For 11 silicon interstitials we have calculated the defect formation energy and maximum shift of a host atom with SevenNet-l3i5, using SevenNet 0.13.0, and the results are collected in the following table.

```
crystal    crystal structure                                                                        defect  defect formation energy (eV)  max. shift of a host atom (Å)
Si                   diamond                                             Si interstitial, cell of 55 atoms                          3.51                          0.064
Si7Ge                  P-43m                                             Si interstitial, cell of 33 atoms                          3.42                          0.093
Zr3Ti2Si3           P6_3/mcm                                             Si interstitial, cell of 33 atoms                          0.36                          0.133
ZrSiC2                   R3m                                             Si interstitial, cell of 65 atoms                         -3.06                          0.262
PtSi                    Pnma                                             Si interstitial, cell of 33 atoms                          3.63                          0.341
CoNiSi4                 C2/m                                             Si interstitial, cell of 37 atoms                          2.97                          0.368
CoNi3Si8               Pm-3m                                             Si interstitial, cell of 25 atoms                          3.03                          0.435
YScSi2O7                C2/m                                             Si interstitial, cell of 45 atoms                          4.24                          1.139
MgSiAs2                I-42d                                             Si interstitial, cell of 33 atoms                          1.86                          1.197
SiO2                      C2                                             Si interstitial, cell of 25 atoms                         11.49                          1.775
ZnSiN2                  P3m1  Si interstitial, −0.75% biaxial strain in the (0001) plane, cell of 37 atoms                          3.06                          1.911
```

Of the crystals in the table, the Si interstitial in ZnSiN2 has the largest maximum shift of a host atom, 1.911 Å, and the Si interstitial in Si the smallest, 0.064 Å. Within this set of crystals, the maximum shift of a host atom and the defect formation energy vary without any clear connection between them. Here the defects are neutral, and any atoms added or removed are exchanged with the pure elements when computing their energies.